This table lists the work function and maximum atomic spin moment of 8 films that contain iron. All values were calculated with r2SCAN+rVV10 in the unnamed code. Before these calculations, all structures had been relaxed with r2SCAN.

| crystal | crystal structure | film | work function (eV) | max. spin moment of an atom (μB) |
|---|---|---|---|---|
| FeCo4Ni4(001) | I4/mmm | 5.2 Å | 4.7 | 3.295 |
| Fe3Pt(311) | Cu3Au type | 6.6 Å | 4.5 | 3.276 |
| Fe2Co3Ge(10-10) | P-3m1 | 10.3 Å | 4.4 | 3.270 |
| Fe6Co5Ni(010) | Cmmm | 17.8 Å | 5.0 | 3.165 |
| GaFe3(311) | Cu3Au type | 4.3 Å | 4.6 | 3.005 |
| FeSn(10-11) | P6/mmm | 11.5 Å | 4.5 | 2.899 |
| FeCo8Ni3(10-10) | P-31m | 11.1 Å | 4.6 | 2.891 |
| Ba2FeBiO6(110) | Fm-3m | 11.7 Å | 4.8 | 2.871 |

Knowing the work function of a crystal in this table tells you little about its maximum atomic spin moment. Of the crystals in the table, 3 contain nickel. Their work function averages 4.8 eV, while the other crystals average 4.6 eV. The work function ranges from 4.4 eV for Fe2Co3Ge(10-10) to 5.0 eV for Fe6Co5Ni(010).